### Crystals of two elements: volume per atom and minimum direct gap

We consider 12 crystals of two elements. Their volume per atom and minimum direct gap were calculated with Quantum ESPRESSO at the PBE level and are listed below.

| crystal | structure | volume per atom (Å³) | minimum direct gap (eV) |
|---|---|---|---|
| GeO2 | Pbcn | 9.550 | 1.52 |
| Rh2O3 | R-3c | 10.894 | 0.82 |
| SnO2 | P4_2/mnm | 12.586 | 0.68 |
| LuN | P4/nmm | 14.461 | 0.70 |
| SrH2 | fluorite | 16.829 | 2.92 |
| Bi2O3 | R-3c | 16.877 | 2.61 |
| SnF2 | P4_12_12 | 19.562 | 3.86 |
| GeS | R3m | 21.052 | 0.52 |
| ZnSe2 | Pa-3 | 21.468 | 0.95 |
| SiGe | P-3m1 | 21.959 | 0.60 |
| GeTe | R3m | 28.144 | 0.72 |
| CaS | zinc blende | 31.223 | 3.79 |

The minimum direct gap ranges from 0.52 eV for GeS to 3.86 eV for SnF2. For this set, the volume per atom and the minimum direct gap appear to be unrelated. Of the crystals in the table, 4 contain germanium. Their mean minimum direct gap is 0.84 eV, and that of the others 2.04 eV.